**A comparison of minimum direct gap and minimum optical phonon frequency for crystals that contain carbon**

In the following table I have gathered the minimum direct gap and minimum optical phonon frequency of 14 crystals that contain carbon, which were obtained from PBE calculations carried out in VASP. The mean atomic mass is included for comparison, and it is obtained from the chemical formula rather than from the calculations.

| crystal | structure | minimum direct gap (eV) | mean atomic mass (u) | min. optical phonon at Γ (cm⁻¹) |
|---|---|---|---|---|
| NbTlC2 | P6_3mc | 0.5 | 80 | 30.1 |
| TiSi2C3 | I-4m2 | 0.8 | 23 | 213.8 |
| ZrZnSeC | P3m1 | 0.9 | 62 | 74.1 |
| TiSi4C5 | I-4m2 | 1.0 | 22 | 153.4 |
| Si9C | I-4 | 1.1 | 26 | 186.2 |
| MgZrSeC | P3m1 | 1.2 | 52 | 101.7 |
| NbAlC2 | P6_3mc | 1.2 | 36 | 86.0 |
| NbGaC2 | R3m | 1.4 | 47 | 129.8 |
| KCdCO3F | P-6m2 | 1.7 | 33 | −233.3 |
| GeSiC2 | P-4m2 | 1.9 | 31 | 281.8 |
| BC2N | Pmm2 | 1.9 | 12 | 699.6 |
| BaCO3 | R3m | 4.5 | 39 | 125.6 |
| MgCN2 | R-3m | 4.6 | 16 | 249.7 |
| BaCNClO | P2_1/m | 5.4 | 43 | 55.8 |

Crystals with a higher minimum optical phonon frequency tend to have a lower mean atomic mass, although this is a general tendency and not a strict rule. When MgZrSeC and KCdCO3F are compared, the tendency is reversed: MgZrSeC has the higher minimum optical phonon frequency, 101.7 cm⁻¹ against −233.3 cm⁻¹, yet its mean atomic mass is higher, 52 u against 33 u.

At 699.6 cm⁻¹, the minimum optical phonon frequency of BC2N is the highest in the table, whereas KCdCO3F has the lowest minimum optical phonon frequency, with −233.3 cm⁻¹. If the table is split into the 3 crystals that contain nitrogen and the others, the mean minimum optical phonon frequency is 335.0 cm⁻¹ for the first group and 104.5 cm⁻¹ for the second. The negative numbers in the phonon table should be read as imaginary frequencies. Where they appear, the structure is not stable in the form we calculated.